# Mean nearest-neighbour distance, effective electron mass and density across crystals that contain silicon

The table lists mean nearest-neighbour distance, effective electron mass and density for 8 crystals that contain silicon. We compute every value with LDA, running ABINIT.

```
crystal            structure  mean nearest-neighbour distance (Å)  electron mass (mₑ)  density (g/cm³)
SiC7                   P-43m                                1.615                0.42             3.48
TaAlSiGeO8             I-4m2                                1.715                0.93             6.20
Si3C5                  P-43m                                1.722                0.57             3.35
Si2GeSnO8               Cmmm                                1.805                0.34             5.77
Mg2SiGeO6                 R3                                1.833                0.44             4.53
CaSiO3      cubic perovskite                                1.911                0.42             4.39
SiS2               CdI2 type                                2.290                0.35             2.92
MgSiS3                   R-3                                2.320                0.47             2.87
```

The effective electron mass runs from 0.34 mₑ for Si2GeSnO8 up to 0.93 mₑ for TaAlSiGeO8. Sorting by effective electron mass doesn't sort the crystals by mean nearest-neighbour distance in any clear way.